Calculated net spin moments per atom of crystals that contain iron

Using VASP, I obtained the net spin moments per atom of 14 crystals that contain iron at the LDA level. These calculated values are listed in the table. The crystal structures were relaxed beforehand with PBE. Unlike the other columns, the mean atomic mass is not a result of the calculations but is fixed by the formula.

```
crystal       structure  mean atomic mass (u)  net moment per atom (μB)
TiFe2O4          spinel                    32                       1.1
FeCo3S8             R-3                    41                       0.2
Fe2B             I4/mcm                    41                       1.0
TiFeS2            P-3m1                    42                       0.5
TiCrFe2S4          P2/m                    42                       1.0
FeHSe2             Pnnm                    54                       0.2
MnFe6Co          P4/mmm                    56                       2.0
Fe2CoNi            Amm2                    57                       1.8
FeCo9              Amm2                    59                       1.6
Fe2CoPd            Amm2                    69                       1.8
Sc5FeSb3       P6_3/mcm                    72                       0.1
TiFeSn     half-Heusler                    74                       0.4
FeMo             P4/mmm                    76                       0.9
Fe7Sn4            P-6m2                    79                       1.3
```

The net spin moment per atom ranges from 0.1 μB for Sc5FeSb3 to 2.0 μB for MnFe6Co. Knowing the mean atomic mass of a crystal here gives no clear indication of its net spin moment per atom. I find a mean net spin moment per atom of 1.5 μB for the 5 crystals that contain cobalt, and of 0.7 μB for the rest.